The values in the following table are the effective electron mass and effective hole mass of 9 crystals of 5 elements. I obtained them from PW91 calculations carried out in SIESTA. Before these calculations I relaxed the crystal structures with a different method, PBEsol. The mean atomic mass in the table is not a result of the calculations. It follows directly from the formula.

| crystal | structure | electron mass (mₑ) | mean atomic mass (u) | hole mass (mₑ) |
|---|---|---|---|---|
| Lu2TaNbSi4O16 | P-4m2 | 1.94 | 41.34 | 4.16 |
| Cs4Li2GaInCl12 | I4/mmm | 0.63 | 57.77 | 1.68 |
| PdPt3Te2Se2S4 | P1 | 0.57 | 102.75 | 0.73 |
| CsLiTaNbO6 | R3m | 1.03 | 50.97 | 1.69 |
| Na4Zn4SiSe2C | I4mm | 0.89 | 45.96 | 1.41 |
| Na3AgSb4Se7S | Cm | 0.17 | 78.05 | 0.54 |
| RbLiTaNbO6 | R3m | 0.76 | 46.23 | 1.52 |
| KLiTaNbO6 | R3 | 0.73 | 41.59 | 1.54 |
| Al4GaInSb2As4 | Cm | 0.08 | 69.64 | 0.33 |

I see a general tendency for the effective hole mass to be larger in crystals whose effective electron mass is larger. Na4Zn4SiSe2C has a larger effective electron mass than Cs4Li2GaInCl12 (0.89 mₑ against 0.63 mₑ), yet its effective hole mass is smaller: 1.41 mₑ against 1.68 mₑ. I find the largest effective electron mass for Lu2TaNbSi4O16 and the smallest for Al4GaInSb2As4, at 1.94 mₑ and 0.08 mₑ respectively.